# Formation energy, lattice parameter a and density for a set of crystals of the CdI2 type

This table holds calculated values of the formation energy, lattice parameter a and density for 13 crystals of the CdI2 type, obtained with PET-OMat-S in UPET 0.3.1. We take the mean atomic mass directly from the formula rather than from the calculations.

| crystal | formation energy (eV/atom) | a (Å) | density (g/cm³) | mean atomic mass (u) |
|---|---|---|---|---|
| MgAl2 | 0.040 | 2.9804 | 2.4 | 26.09 |
| ZnAl2 | 0.008 | 2.8550 | 4.1 | 39.78 |
| CaGe2 | -0.478 | 4.0311 | 4.3 | 61.78 |
| LiIn2 | -0.187 | 3.3649 | 5.6 | 78.86 |
| LaGe2 | -0.663 | 4.4097 | 6.4 | 94.72 |
| VCr2 | 0.279 | 2.7495 | 6.9 | 51.64 |
| Co2Ni | 0.006 | 2.4796 | 9.0 | 58.85 |
| MnCo2 | 0.072 | 2.4338 | 9.4 | 57.60 |
| AuPd2 | -0.048 | 2.8470 | 14.0 | 136.60 |
| TiW2 | -0.075 | 4.4677 | 14.3 | 138.52 |
| Ta2C | -0.635 | 3.1174 | 14.9 | 124.64 |
| IrRu2 | 0.025 | 2.7075 | 15.5 | 131.45 |
| Pt2Rh | -0.009 | 2.7772 | 18.1 | 164.36 |

The lattice parameter a ranges from 2.4338 Å for MnCo2 to 4.4677 Å for TiW2. On the whole, the lattice parameter a falls as the formation energy rises, with some exceptions. The tendency does not hold for MgAl2 and Co2Ni. With 0.040 eV/atom against 0.006 eV/atom, MgAl2 has the higher formation energy, yet its lattice parameter a is larger: 2.9804 Å against 2.4796 Å. Another exception appears with TiW2 and Ta2C. The formation energy of TiW2 is higher, -0.075 eV/atom compared with -0.635 eV/atom for Ta2C, but its lattice parameter a (4.4677 Å) is larger than that of Ta2C (3.1174 Å).